Crystals that contain zirconium, calculated formation energy, effective hole mass and volume per atom

Each row gives formation energy, effective hole mass and volume per atom for one of 12 crystals that contain zirconium. The numbers were calculated with rSCAN, using VASP.

```
crystal,formation energy (eV/atom),hole mass (mₑ),volume per atom (Å³)
ZrHfSe2O2 (Pmm2),-2.4789,0.43,19.82
ZrHfPb2Se6 (Cm),-1.0163,0.47,32.00
ZrTiPb2O6 (P4/mmm),-2.6441,0.47,13.22
ZrSnO3 (P4mm),-2.6629,0.54,14.39
ZrSnPb2O6 (P4mm),-2.2366,0.71,14.04
Zr2HfO6 (P-3m1),-3.8002,0.72,10.82
ZrHfO4 (R-3m),-3.8154,0.72,10.77
ZrTiO4 (R-3m),-3.4060,0.73,10.09
Zr3Si5C8 (P-4),-0.1378,0.81,12.38
BaSc2ZrO6 (P4/mmm),-3.2188,1.01,12.91
ZrGeO4 (R-3m),-2.4220,1.49,10.01
Zr2GeSnO8 (Cmm2),-2.7563,1.88,11.74
```

Of all entries, Zr2GeSnO8 has the largest effective hole mass, 1.88 mₑ. ZrHfSe2O2 has the smallest one, 0.43 mₑ. A larger volume per atom mostly goes with a smaller effective hole mass here. An example against the trend: BaSc2ZrO6 has a volume per atom of 12.91 Å³, ZrHfO4 one of 10.77 Å³. The effective hole mass of BaSc2ZrO6 is 1.01 mₑ, which is larger than 0.72 mₑ for ZrHfO4. ZrTiO4 has a volume per atom of 10.09 Å³ and ZrGeO4 one of 10.01 Å³. Their effective hole mass values, 0.73 mₑ and 1.49 mₑ, lie well apart.